### Properties of crystals that contain indium: shear modulus, mean nearest-neighbour distance and Poisson's ratio

For 7 crystals that contain indium, the shear modulus, mean nearest-neighbour distance and Poisson's ratio were computed with SevenNet-0+D3(BJ) using SevenNet 0.13.0, and the results are given in the table.

| crystal | shear modulus (GPa) | mean nearest-neighbour distance (Å) | Poisson's ratio |
|---|---|---|---|
| InSbTeSe2 (R3m) | 6 | 2.82 | 0.4362 |
| InSe (P6_3/mmc) | 9 | 2.66 | 0.3771 |
| ZnIn2Se4 (Ama2) | 15 | 2.54 | 0.3199 |
| CuInS2 (Ama2) | 16 | 2.32 | 0.3909 |
| Al2InP3 (Imm2) | 32 | 2.39 | 0.3362 |
| In3BiO6 (R3) | 47 | 2.17 | 0.3455 |
| Ga2InN3 (Immm) | 90 | 2.13 | 0.3087 |

Values of the shear modulus extend from 90 GPa in the case of Ga2InN3 to 6 GPa in the case of InSbTeSe2. There is a general tendency for the mean nearest-neighbour distance to be smaller when the shear modulus is higher. Against this tendency, the mean nearest-neighbour distance of Al2InP3 is larger than that of CuInS2, 2.39 Å as opposed to 2.32 Å, even though Al2InP3 has the higher shear modulus of the two (32 GPa as opposed to 16 GPa).